## Tin-doped crystals that contain phosphorus: maximum gap near the Fermi level and distance to the site's neighbours

The following table gives the maximum gap near the Fermi level and distance to the site's neighbours for 11 tin-doped crystals that contain phosphorus. The values are results of PBEsol calculations run in the unnamed plane-wave code.

```
crystal       crystal structure                      defect  max. gap near the Fermi level (eV)  mean distance to neighbours (Å)
Al5SbAs3P                   R3m  Sn-doped, cell of 40 atoms                                0.34                             2.58
Ga3In4AsP6                   Cm  Sn-doped, cell of 28 atoms                                0.39                             2.66
CdSiP2                    I-42d  Sn-doped, cell of 32 atoms                                0.39                             2.65
AlGaIn2As2P2                 Cm  Sn-doped, cell of 32 atoms                                0.50                             2.58
AlGa5As3P3                   Cm  Sn-doped, cell of 36 atoms                                0.51                             2.55
BP                     wurtzite  Sn-doped, cell of 72 atoms                                0.76                             2.34
Ga2InP3                   I-4m2  Sn-doped, cell of 30 atoms                                1.05                             2.53
AlGaInP3                 C222_1  Sn-doped, cell of 24 atoms                                1.13                             2.56
AlGa2In2P5                   Cm  Sn-doped, cell of 30 atoms                                1.18                             2.56
ZrP2S6                   P4_2/m  Sn-doped, cell of 36 atoms                                1.46                             2.42
Li2PNO2                  Cmc2_1  Sn-doped, cell of 36 atoms                                4.22                             1.97
```

Ordering the crystals by maximum gap near the Fermi level shows that the distance to the site's neighbours mostly runs the other way. Those with a larger maximum gap near the Fermi level usually have a smaller distance to the site's neighbours. The trend does not hold for all pairs. The maximum gap near the Fermi level of Sn-doped AlGa2In2P5 is larger than that of Sn-doped BP (1.18 eV against 0.76 eV), but its distance to the site's neighbours is larger (2.56 Å against 2.34 Å). The distance to the site's neighbours ranges from 1.97 Å for Sn-doped Li2PNO2 to 2.66 Å for Sn-doped Ga3In4AsP6.